Here are maximum shift of a host atom, outward shift of the neighbours and defect formation energy for 12 oxygen vacancies. All values come from PBEsol calculations run in the unnamed code.

```
crystal	crystal structure	defect	max. shift of a host atom (Å)	mean outward shift of neighbours (Å)	defect formation energy (eV)
Ba2LaNbO6	C2/m	O vacancy (4-fold site), cell of 39 atoms	0.257	0.09	6.30
Li3Al2GaO6	C2/m	O vacancy (site 2 of 2), cell of 47 atoms	0.370	0.01	5.97
SrCaTi2O6	I-42m	O vacancy (site 2 of 2), cell of 39 atoms	0.121	0.10	5.46
Al2Ga2GeO8	C2/m	O vacancy (next to 2 Al and 1 Ge), cell of 25 atoms	0.227	-0.01	5.35
HfTi3O8	Cm	O vacancy (site 1 of 8), cell of 35 atoms	0.426	0.23	5.08
Nb2O5	–	O vacancy (site 4 of 5), sheet, cell of 27 atoms	0.376	0.37	5.07
LiTa2AgO6	R3	O vacancy (4-fold site), cell of 39 atoms	0.810	-0.16	4.86
ZrHf2TaO8	Amm2	O vacancy (site 6 of 6), cell of 23 atoms	0.382	-0.05	4.85
MgZnO2	Pmc2_1	O vacancy (site 1 of 2), cell of 31 atoms	0.249	-0.09	4.78
BaRuO3	P6_3/mmc	O vacancy (site 2 of 2), cell of 39 atoms	0.198	-0.07	4.09
InCu7O4	C2/m	O vacancy (3-fold site), cell of 23 atoms	0.559	-0.21	2.24
RuO2	rutile	O vacancy, cell of 23 atoms	0.038	-0.02	2.21
```

The O vacancy in LiTa2AgO6 comes out with the largest maximum shift of a host atom, 0.810 Å. The smallest maximum shift of a host atom belongs to the O vacancy in RuO2, at 0.038 Å. Maximum shift of a host atom and outward shift of the neighbours look unrelated in this set, at least as far as we can tell from the table. The O vacancy in Nb2O5 and the O vacancy in ZrHf2TaO8 have nearly the same maximum shift of a host atom (0.376 Å and 0.382 Å) but clearly different outward shifts of the neighbours: 0.37 Å and -0.05 Å.

The defect energies listed are for neutral defects, with the pure elements as the source and sink of atoms.